# Table of crystals that contain iodine with band gap and mean nearest-neighbour distance

Here are 21 crystals that contain iodine with their band gap and mean nearest-neighbour distance. These values come from PBEsol calculations run in VASP. Unlike the other columns, the mean atomic mass is simply worked out from the formula.

```
crystal       structure  mean atomic mass (u)  band gap (eV)  mean nearest-neighbour distance (Å)
Pb2SbI             P3m1                165.76          0.274                                3.136
NaTlPb2I6        P4/mmm                140.32          1.262                                3.340
Cs3SnPb2I9        P-3m1                138.26          0.796                                3.348
Cs2SnI5Br          I4mm                122.10          0.000                                3.078
CsCrI3         P6_3/mmc                113.12          0.000                                3.053
Cs2GeSnI4Br2       Pmmm                112.46          0.916                                3.125
CuAg3I4           P-43m                111.84          1.061                                2.663
LiAg3I4           P-43m                104.77          1.809                                2.764
Ag4IBr3           Pm-3m                 99.76          0.347                                2.880
SrTaP2I            Ima2                 91.48          0.000                                2.627
Ca4I5Br3             Cm                 86.21          3.458                                2.965
Cu2IBr            P-4m2                 83.47          0.732                                2.478
KSe3I               R3m                 80.58          0.862                                2.758
Ag5PS4I2           Amm2                 79.36          0.988                                2.364
Rb2IF            P4/mmm                 79.21          3.877                                3.402
Ba2MgI2Cl4       I4/mmm                 77.17          3.552                                2.671
Na3LiI4           P-43m                 72.94          3.792                                2.875
ScCu2IN2          P-6m2                 54.49          0.000                                2.153
Ca2AgIO6          Fm-3m                 41.09          0.000                                2.129
Na4IF3            Pm-3m                 34.48          4.497                                2.705
LiIO4            I4_1/a                 32.97          1.550                                1.858
```

If you sort by mean nearest-neighbour distance, Rb2IF comes out on top with 3.402 Å and LiIO4 at the bottom with 1.858 Å. On the whole, mean atomic mass and mean nearest-neighbour distance rise together here. Where the mean atomic mass is higher, the mean nearest-neighbour distance is usually larger as well. CuAg3I4 and Rb2IF go against the trend. The mean atomic mass is higher for CuAg3I4 (111.84 u versus 79.21 u), but the mean nearest-neighbour distance of CuAg3I4 (2.663 Å) is smaller than that of Rb2IF (3.402 Å). SrTaP2I and Na3LiI4 are also an exception. The mean atomic mass of SrTaP2I (91.48 u) is higher than that of Na3LiI4 (72.94 u), and still the mean nearest-neighbour distance of SrTaP2I (2.627 Å) is smaller than the 2.875 Å of Na3LiI4. With a mean atomic mass of 80.58 u for KSe3I and 79.21 u for Rb2IF, the two are close in that respect, yet the mean nearest-neighbour distance is quite different (2.758 Å versus 3.402 Å).